Computed formation energy, density and mean nearest-neighbour distance across crystals of space group R3c

Table of formation energy, density and mean nearest-neighbour distance, calculated with MACE-MPA-0 in MACE, covering 14 crystals of space group R3c. The mean atomic mass is not a calculated result but follows from the formula.

| crystal | mean atomic mass (u) | formation energy (eV/atom) | density (g/cm³) | mean nearest-neighbour distance (Å) |
|---|---|---|---|---|
| GaInTe3 | 113.47 | -0.18 | 6.17 | 2.7455 |
| InBiO3 | 74.36 | -1.54 | 8.22 | 2.1846 |
| RuBiO3 | 71.61 | -1.10 | 9.30 | 2.1424 |
| HfCdO3 | 67.78 | -2.69 | 8.64 | 2.1051 |
| TaAgO3 | 67.36 | -2.15 | 8.94 | 2.0969 |
| AlGaSe3 | 66.72 | -0.58 | 5.13 | 2.5161 |
| AlBiS3 | 66.43 | -0.60 | 5.05 | 2.4670 |
| LiTaS3 | 56.81 | -0.93 | 4.81 | 2.3727 |
| AlBiO3 | 56.79 | -2.23 | 8.12 | 1.9844 |
| InBiC3N6 | 40.35 | 0.03 | 4.19 | 1.4322 |
| AlGaO3 | 28.94 | -2.58 | 5.16 | 1.8960 |
| GaInC3N6 | 27.69 | -0.07 | 3.51 | 1.3949 |
| MgTiO3 | 24.03 | -3.09 | 3.77 | 1.9003 |
| LiAgH3 | 23.57 | 0.00 | 4.06 | 1.9202 |

There is a general tendency here for a higher mean atomic mass to go with a larger mean nearest-neighbour distance. Compare InBiO3 with AlGaSe3: InBiO3 has the higher mean atomic mass (74.36 u against 66.72 u) but the smaller mean nearest-neighbour distance (2.1846 Å against 2.5161 Å). Of all entries, GaInTe3 shows the largest mean nearest-neighbour distance (2.7455 Å) and GaInC3N6 the smallest (1.3949 Å).